## Band gaps for a set of crystals that contain hafnium

Listed are 10 crystals that contain hafnium together with their band gaps. The numbers come from calculations with HSEsol, run in the unnamed code. The geometries used here come from an earlier relaxation with PBEsol, not with the method that produced the tabulated values. Keep in mind that the mean atomic mass is simply worked out from the formula and is not an output of the calculations.

```
crystal             band gap (eV)  mean atomic mass (u)
SrHfO3 (I4/mcm)               5.7                 62.82
HfO2 (rutile)                 5.5                 70.16
SrSc2HfO6 (Imm2)              5.5                 45.20
BaCaHf2O6 (P4/mmm)            5.2                 63.04
Hf3CO8 (R3m)                  5.1                 56.29
HfTiO4 (I4_1/a)               4.9                 48.39
HfTiO4 (P2_1/m)               4.5                 48.39
HfTiO4 (C2/m)                 4.3                 48.39
ZrHfGe2O6 (Pmm2)              2.2                 51.10
CaHfAsBr (Pmm2)               0.0                 93.35
```

The largest band gap in the table belongs to SrHfO3, at 5.7 eV. At the other end, CaHfAsBr has the smallest band gap, at 0.0 eV. Within this table, the band gap and the mean atomic mass look unrelated. These results do not show that every listed crystal can be made. Several may exist only on paper.